## Crystals of space group P4/mmm: calculated volume per atom and density

Using VASP 6.6.1 at the PBE level, we have calculated the volume per atom and density of 12 crystals of space group P4/mmm. The results are collected in the table below. The mean atomic mass requires no calculation, as it is fixed by the chemical formula.

```
crystal   volume per atom (Å³)  mean atomic mass (u)  density (g/cm³)
Be2SO3                     9.7                 16.35              2.8
Cu3O                      11.1                 51.66              7.7
SnO3                      12.5                 41.68              5.6
Zr2ZnN2                   15.2                 55.17              6.0
LiGaO                     16.1                 30.89              3.2
Ag3Os                     16.7                128.46             12.8
ZnAuF3                    18.3                 63.87              5.8
In4O                      24.9                 95.06              6.3
AlIn2                     30.5                 85.54              4.7
TiSn2Te4                  31.3                113.67              6.0
Y                         34.4                 88.91              4.3
Rb2Hg                     60.9                123.84              3.4
```

- On the whole, the data show a positive tendency, with a larger volume per atom mostly found alongside a higher mean atomic mass.
- Comparing Ag3Os with Y illustrates a departure from the trend. With a mean atomic mass of 128.46 u against 88.91 u, Ag3Os might be expected to follow the pattern, yet its volume per atom of 16.7 Å³ is smaller than the 34.4 Å³ found for Y.
- Of the crystals considered, Rb2Hg has the largest volume per atom, at 60.9 Å³, whereas Be2SO3 has the smallest, at 9.7 Å³.